For 10 films that contain selenium, we calculated the mean nearest-neighbour distance and band gap with PBEsol in Quantum ESPRESSO, and the results are listed in the table.

```
crystal          crystal structure                     film  mean nearest-neighbour distance (Å)  band gap (eV)
Sc2SnSe2O3(001)                  –  10 Å, Se at the surface                                2.110          0.000
KNi2Se2(101)                I4/mmm                    3.7 Å                                2.449          0.000
NbVSe4(100)                   Cmmm                    4.3 Å                                2.455          0.000
Hg3SeS2(100)                 I-4m2                    4.2 Å                                2.483          1.091
Cd2SeS(11-20)                 P3m1                    8.4 Å                                2.508          1.689
Sc2GeTe3Se(100)               Imm2                   11.4 Å                                2.676          0.394
Pb3SeS2(110)                I4/mmm                    6.0 Å                                2.698          1.352
Pb2SeS(11-20)                 R-3m                   10.6 Å                                2.854          0.000
PbSe(001)                rock salt                   12.3 Å                                2.864          0.841
LaSe(110)                rock salt                    6.4 Å                                2.941          0.000
```

The mean nearest-neighbour distance runs from 2.110 Å for Sc2SnSe2O3(001) up to 2.941 Å for LaSe(110). For this set of crystals, band gap and mean nearest-neighbour distance appear to be unrelated.